**Point defects in crystals that contain arsenic: distance to the site's neighbours and change in volume per atom**

This table covers 19 point defects in crystals that contain arsenic. For each of them it gives the distance to the site's neighbours and change in volume per atom. The values come from MACE-MPA-0 calculations run in MACE 0.3.16.

| crystal | crystal structure | defect | mean distance to neighbours (Å) | change in volume (%) |
|---|---|---|---|---|
| Ba2NaLiAs2 | P-62m | Sb-doped, cell of 36 atoms | 3.4084 | 1.603 |
| ThSc3As4 | Pm-3m | 12.5% Sn | 2.9477 | 2.066 |
| AlAs | zinc blende | Br-doped, cell of 54 atoms | 2.7868 | -0.101 |
| AlIn2SbAs2 | P3m1 | Sn-doped, −1.6% biaxial strain in the (0001) plane, cell of 24 atoms | 2.7614 | 0.223 |
| GaInAsN | P3m1 | Sn-doped, cell of 32 atoms | 2.7338 | 0.488 |
| Al2In4Sb3As3 | P3m1 | Sn-doped, cell of 36 atoms | 2.7280 | 0.189 |
| Al6SbAs4P | C222 | 25% Te | 2.6881 | 3.473 |
| Ga2AsP | R3m | 25% Te | 2.6536 | 3.216 |
| In3AsP2 | P3m1 | 12.5% Ge | 2.6266 | 0.868 |
| Ga4In2SbAs5 | Cm | 16.7% Mg | 2.6185 | -0.564 |
| CdAs2 | I4_122 | 25% Ge, +1% biaxial strain in the (001) plane | 2.6029 | 0.703 |
| Ga2SbAs | R3m | 25% Si | 2.5677 | -0.113 |
| GaInSbAs | Pmm2 | Si-doped, cell of 32 atoms | 2.5486 | -0.278 |
| KHgAs | P6_3/mmc | Ga-doped, cell of 24 atoms | 2.5286 | -1.123 |
| Nb4AsP3 | C2 | 8.33% O | 2.5223 | -0.156 |
| Al6SbAs5 | P3m1 | 20% Ge | 2.5219 | 1.132 |
| BaFe2As2 | I4/mmm | 25% P | 2.1931 | -1.970 |
| Al5GaAs2P4 | Cm | 8.33% C | 2.0301 | -2.364 |
| Al4SbAs3 | R3m | C-doped, cell of 32 atoms | 2.0191 | -3.169 |

The largest change in volume per atom in the table belongs to Al6SbAs4P with 25% Te, with 3.473 %. The smallest belongs to C-doped Al4SbAs3, with -3.169 %. The distance to the site's neighbours and the change in volume per atom tend to rise together. This holds for most, though not necessarily all, entries. Br-doped AlAs and Al6SbAs5 with 20% Ge go against this tendency. Br-doped AlAs has the larger distance to the site's neighbours, 2.7868 Å against 2.5219 Å. Yet its change in volume per atom is smaller, -0.101 % against 1.132 %. Sn-doped GaInAsN and Al6SbAs4P with 25% Te have nearly the same distance to the site's neighbours, 2.7338 Å and 2.6881 Å. Their changes in volume per atom differ clearly, 0.488 % against 3.473 %.